# Calculated lattice parameter a, formation energy, density and minimum optical phonon frequency of crystals of space group P3m1

For 9 crystals of space group P3m1, the lattice parameter a, formation energy, density and minimum optical phonon frequency were calculated with r2SCAN. The calculations were run in the unnamed code, and the results are collected in the table below.

```
crystal,a (Å),formation energy (eV/atom),density (g/cm³),min. optical phonon at Γ (cm⁻¹)
SiGe2Pb3,4.46,0.29,7.0,30
GaIn5N6,3.49,-0.15,6.8,49
GaIn5Sb6,4.58,-0.21,5.6,23
GaIn5As6,4.26,-0.37,5.5,29
SiGe2Sn3,4.31,0.07,5.2,44
Zn3HgS4,3.88,-0.78,5.2,28
SiGe2C3,3.18,0.10,5.1,147
Mg2ZnCdO4,3.32,-2.10,4.7,51
GaIn5P6,4.11,-0.37,4.6,36
```

A higher minimum optical phonon frequency usually goes together with a smaller lattice parameter a in this table. The tendency does not hold for SiGe2Sn3 and Zn3HgS4. Of the two, SiGe2Sn3 has the higher minimum optical phonon frequency, at 44 cm⁻¹ compared with 28 cm⁻¹. Its lattice parameter a, however, is larger: 4.31 Å compared with 3.88 Å. The minimum optical phonon frequency ranges from 23 cm⁻¹ for GaIn5Sb6 to 147 cm⁻¹ for SiGe2C3.